### Calculated Poisson's ratio, elastic constant C12 and minimum optical phonon frequency of crystals of space group P3m1 that contain phosphorus

This section reports the Poisson's ratio, elastic constant C12 and minimum optical phonon frequency of 10 crystals of space group P3m1 that contain phosphorus. The values were calculated with Quantum ESPRESSO 7.5, using PBEsol.

```
crystal    Poisson's ratio  C12 (GPa)  min. optical phonon at Γ (cm⁻¹)
AlGa2As2P           0.2542         47                            55.43
GaInP2              0.2731         49                            59.95
AlGaBiP             0.3059         45                            43.26
Al3AsP2             0.2728         53                            75.05
GaB2P3              0.2225         56                           103.28
InBP2               0.2894         53                            71.18
Al4AsP3             0.2797         58                            65.67
GaBPN               0.2126         80                           155.31
Al4PN3              0.2874         94                            98.95
In2SbP              0.3052         39                            34.39
```

The lowest minimum optical phonon frequency was calculated for In2SbP, 34.39 cm⁻¹, whereas GaBPN reaches the highest minimum optical phonon frequency in the set, 155.31 cm⁻¹. A broad positive relation between elastic constant C12 and minimum optical phonon frequency is observed: a higher elastic constant C12 mostly goes with a higher minimum optical phonon frequency. A counterexample is Al4AsP3, whose elastic constant C12 (58 GPa) is higher than that of Al3AsP2 (53 GPa) but whose minimum optical phonon frequency (65.67 cm⁻¹) is lower than the value for Al3AsP2 (75.05 cm⁻¹). For the subset of 3 crystals that contain boron, the average minimum optical phonon frequency amounts to 109.92 cm⁻¹, whereas the other crystals average 61.81 cm⁻¹.